Calculated maximum atomic spin moment and degree of spin polarisation near the Fermi level of crystals of space group P-6m2 that contain selenium

We report calculated maximum atomic spin moment and degree of spin polarisation near the Fermi level for 8 crystals of space group P-6m2 that contain selenium. Calculations used r2SCAN+rVV10 in VASP. The calculations used structures relaxed at the PBE+D3(BJ) level.

```
crystal,max. spin moment of an atom (μB),degree of spin polarisation (%)
TiReSe4,0.629,66.44
ReMoSe2S2,0.720,62.04
ReWSe2S2,0.723,62.20
VReSe4,0.842,5.10
VReSe2S2,0.918,8.03
VMoSe4,1.091,43.07
VAsSe4,1.139,1.58
VTeSe,1.227,0.76
```

A higher degree of spin polarisation near the Fermi level is mostly accompanied by a smaller maximum atomic spin moment. For VMoSe4 and VReSe4 the trend does not hold: VMoSe4 has the higher degree of spin polarisation near the Fermi level (43.07 %, 5.10 % for VReSe4), and its maximum atomic spin moment of 1.091 μB is larger than the 0.842 μB of VReSe4. The largest maximum atomic spin moment is found for VTeSe, the smallest maximum atomic spin moment for TiReSe4. The maximum atomic spin moment averages 0.766 μB over the 5 entries that contain rhenium and 1.152 μB over all other entries.